# Formation energy, band gap and volume per atom for a set of crystals that contain lead

For 10 crystals that contain lead I calculated the formation energy, band gap and volume per atom with rVV10, running the calculations in the unnamed plane-wave code. The table lists the results. The mean atomic mass is not a result of the calculations. It follows directly from each formula.

```
crystal,structure,formation energy (eV/atom),band gap (eV),volume per atom (Å³),mean atomic mass (u)
Sr3PbO4,Amm2,-2.550,1.74,17.74,66.76
Pb3SO6,Cmcm,-1.407,2.44,18.32,74.97
TiSnPb2S6,Pmm2,-0.731,0.00,26.23,77.33
ZnPbS2,P6_3mc,-0.681,0.80,24.83,84.17
AgPbBrO,P4/nmm,-0.813,0.00,26.83,102.74
SnPbSeS,Pmn2_1,-0.570,0.38,28.32,109.24
PbS,rock salt,-0.700,0.44,27.41,119.63
Pb2Te5SeC,P3m1,0.375,0.00,30.24,127.04
HgPbSe2,P3m1,-0.196,0.24,35.31,141.43
HgPbTe2,P3m1,-0.079,0.22,42.13,165.75
```

Crystals with a larger volume per atom mostly have a higher formation energy as well. Against this tendency, the formation energy of AgPbBrO (-0.813 eV/atom) is lower than that of ZnPbS2 (-0.681 eV/atom), although AgPbBrO has a larger volume per atom (26.83 Å³ against 24.83 Å³).